**Computed shear modulus and mean nearest-neighbour distance of crystals of three elements**

Tabulated are calculated shear modulus and mean nearest-neighbour distance (SevenNet-0, SevenNet 0.13.0) for 11 crystals of three elements.

| crystal | structure | shear modulus (GPa) | mean nearest-neighbour distance (Å) |
|---|---|---|---|
| SnC3O8 | C2 | 54.77 | 1.43 |
| ZnIn2O4 | spinel | 47.90 | 2.10 |
| NaInF4 | R-3m | 21.84 | 2.20 |
| ScCuSe2 | R-3m | 8.91 | 2.40 |
| NbCo4W | F-43m | 62.01 | 2.50 |
| Al4Sb3As | Cm | 19.46 | 2.59 |
| GaPt2Sb | Pmn2_1 | 19.26 | 2.62 |
| Cd2TeSe | R3m | 9.50 | 2.74 |
| YNbPt2 | Amm2 | 31.15 | 2.77 |
| Ca3MgTe8 | R-3 | 3.60 | 2.89 |
| Mg6GaSn | P4/mmm | 7.53 | 3.08 |

Extremes of mean nearest-neighbour distance: Mg6GaSn at 3.08 Å and SnC3O8 at 1.43 Å. Shear modulus and mean nearest-neighbour distance tend to move in opposite directions across the table. Compared with ScCuSe2, YNbPt2 has a higher shear modulus, 31.15 GPa against 8.91 GPa, but a larger mean nearest-neighbour distance, 2.77 Å against 2.40 Å.